### Calculated distance to the site's neighbours and substitution energy for mercury-doped crystals

The 19 mercury-doped crystals in the following table were each treated with SevenNet-0 in SevenNet 0.13.0, and the table shows the calculated distance to the site's neighbours and substitution energy.

| crystal | crystal structure | defect | mean distance to neighbours (Å) | substitution energy (eV) |
|---|---|---|---|---|
| BaCd11 | I4_1/amd | Hg-doped, cell of 24 atoms | 3.2982 | 0.0 |
| InAuSb2 | P3m1 | Hg-doped, cell of 36 atoms | 2.8874 | 0.0 |
| SrCdPI | Pmm2 | Hg-doped, cell of 32 atoms | 2.4173 | 0.1 |
| Sc6InCd | P-6m2 | Hg-doped, cell of 48 atoms | 3.1745 | 0.3 |
| Al3Ga | Cmmm | Hg-doped, cell of 32 atoms | 2.9728 | 0.4 |
| GaInSbAs | R3m | Hg-doped, cell of 28 atoms | 2.7226 | 0.6 |
| InCu3O2 | R-3m | Hg-doped, cell of 24 atoms | 2.5534 | 0.8 |
| Al6GaSbP6 | R3m | Hg-doped, cell of 42 atoms | 2.6907 | 0.9 |
| PbTe | rock salt | Hg-doped, cell of 32 atoms | 3.2527 | 0.9 |
| Cd4TeSe2S | P3m1 | Hg-doped, cell of 32 atoms | 2.6896 | 0.9 |
| GaIn2As2P | P3m1 | Hg-doped, cell of 24 atoms | 2.6361 | 1.0 |
| GaAs | wurtzite | Hg-doped, cell of 36 atoms | 2.6228 | 1.1 |
| TaNbAl6 | C2/m | Hg-doped, cell of 48 atoms | 2.9065 | 1.4 |
| AlP | zinc blende | Hg-doped, cell of 54 atoms | 2.5319 | 1.8 |
| Ti2GaCuO6 | R3 | Hg-doped, cell of 40 atoms | 2.3338 | 3.2 |
| InCuO2 | R-3m | Hg-doped, cell of 28 atoms | 2.4080 | 3.4 |
| GaN | zinc blende | Hg-doped, cell of 32 atoms | 2.2126 | 4.3 |
| LiF | I4/mmm | Hg-doped, +0.5% biaxial strain in the (001) plane, cell of 32 atoms | 2.5320 | 5.8 |
| AlAgO2 | R-3m | Hg-doped, cell of 28 atoms | 2.2843 | 8.6 |

Crystals with a higher substitution energy tend to have a smaller distance to the site's neighbours, although the trend is not perfect. Compare Hg-doped TaNbAl6 with Hg-doped SrCdPI: Hg-doped TaNbAl6 has the higher substitution energy (1.4 eV against 0.1 eV) but the larger distance to the site's neighbours (2.9065 Å against 2.4173 Å). The 4 crystals that contain oxygen have a mean substitution energy of 4.0 eV, compared with 1.3 eV for the others.